Crystals that contain tin and their calculated band gap, heat capacity at 300 K, Young's modulus and elastic constant C12

Listed below are the calculated band gap, heat capacity at 300 K, Young's modulus and elastic constant C12 of 7 crystals that contain tin. All values come from PBEsol calculations carried out in VASP.

```json
[
  {"crystal": "ZrNiSn", "structure": "half-Heusler", "band gap (eV)": 0.497, "isobaric heat capacity at 300 K (J/(K·mol of atoms))": 23.7, "Young's modulus (GPa)": 200, "C12 (GPa)": 73.0},
  {"crystal": "Si3Sn", "structure": "R3m", "band gap (eV)": 0.000, "isobaric heat capacity at 300 K (J/(K·mol of atoms))": 21.4, "Young's modulus (GPa)": 111, "C12 (GPa)": 44.7},
  {"crystal": "SiSn", "structure": "zinc blende", "band gap (eV)": 0.461, "isobaric heat capacity at 300 K (J/(K·mol of atoms))": 22.5, "Young's modulus (GPa)": 95, "C12 (GPa)": 43.4},
  {"crystal": "Sr3SnO", "structure": "Pm-3m", "band gap (eV)": 0.000, "isobaric heat capacity at 300 K (J/(K·mol of atoms))": 24.2, "Young's modulus (GPa)": 93, "C12 (GPa)": 24.4},
  {"crystal": "SiSn2", "structure": "I4_1/amd", "band gap (eV)": 0.000, "isobaric heat capacity at 300 K (J/(K·mol of atoms))": 24.9, "Young's modulus (GPa)": 91, "C12 (GPa)": 40.4},
  {"crystal": "Cd2SnS3", "structure": "P-3m1", "band gap (eV)": 0.000, "isobaric heat capacity at 300 K (J/(K·mol of atoms))": 24.9, "Young's modulus (GPa)": 82, "C12 (GPa)": 54.5},
  {"crystal": "KSnP", "structure": "P6_3mc", "band gap (eV)": 0.890, "isobaric heat capacity at 300 K (J/(K·mol of atoms))": 23.9, "Young's modulus (GPa)": 50, "C12 (GPa)": 20.4}
]
```

The highest Young's modulus in the table belongs to ZrNiSn, at 200 GPa, and the lowest to KSnP, at 50 GPa. As a general tendency, the Young's modulus is lower where the heat capacity at 300 K is higher. One exception concerns SiSn2 and KSnP. The heat capacity at 300 K is higher for SiSn2 (24.9 J/(K·mol of atoms)) than for KSnP (23.9 J/(K·mol of atoms)), while the Young's modulus of SiSn2, at 91 GPa, is higher than that of KSnP, at 50 GPa.